### Calculated band gaps for crystals that contain oxygen

The table below lists the band gaps of 13 crystals that contain oxygen, calculated with LDA in ABINIT 10.8.3. The crystal structures were relaxed with r2SCAN before these calculations. The mean atomic mass needs no calculation, since the formula alone fixes it.

| crystal | mean atomic mass (u) | band gap (eV) |
|---|---|---|
| ZrTeO (P4/nmm) | 78.3 | 0.6 |
| HfSn3O8 (I-42m) | 55.2 | 1.8 |
| HfGe2SnO8 (P2) | 47.5 | 2.3 |
| Mg2TiGeO6 (R3) | 26.5 | 3.2 |
| GaAu2BiO4 (P-3m1) | 92.1 | 0.2 |
| Ba2ScTaO6 (Pmm2) | 59.7 | 1.3 |
| TiGe2O6 (C2/c) | 32.1 | 3.2 |
| ZrO2 (P4_2/nmc) | 41.1 | 4.0 |
| Hf2SiSnO8 (Cmm2) | 52.6 | 2.9 |
| Rb2NbVO6 (Fm-3m) | 41.1 | 0.6 |
| Cs6CuAgO2 (P-6m2) | 100.1 | 1.5 |
| Cs2CdSeSO6 (R3m) | 53.2 | 3.0 |
| TaNbO5 (Pmc2_1) | 50.6 | 2.7 |

Of all the crystals listed, ZrO2 comes out with the largest band gap (4.0 eV), while GaAu2BiO4 has the smallest (0.2 eV). As a rule, the mean atomic mass goes down as the band gap goes up, though not in every case. It does not hold for Cs2CdSeSO6 and Rb2NbVO6. Here the crystal with the larger band gap, Cs2CdSeSO6 (3.0 eV against 0.6 eV), is also the one whose mean atomic mass is higher (53.2 u against 41.1 u).